The table holds band gap, Debye temperature and elastic constant C12 for 6 crystals that contain phosphorus. The values come from PBE calculations run in VASP.

| crystal | band gap (eV) | elastic Debye temperature (K) | C12 (GPa) |
|---|---|---|---|
| Ru2P (antifluorite) | 0.000 | 334 | 162.7 |
| InP (R-3m) | 0.437 | 284 | 31.3 |
| AlGa4P5 (I-4m2) | 1.614 | 444 | 26.0 |
| HfZnP2 (R3m) | 0.526 | 197 | 52.6 |
| TiFeP (half-Heusler) | 0.000 | 497 | 117.1 |
| In2SbP (P3m1) | 0.000 | 220 | 33.0 |

Where the elastic constant C12 is higher, the band gap is mostly smaller. An exception: HfZnP2, with elastic constant C12 52.6 GPa, has a band gap of 0.526 eV, while InP, with elastic constant C12 31.3 GPa, has 0.437 eV. So HfZnP2 has the higher elastic constant C12, but its band gap is larger.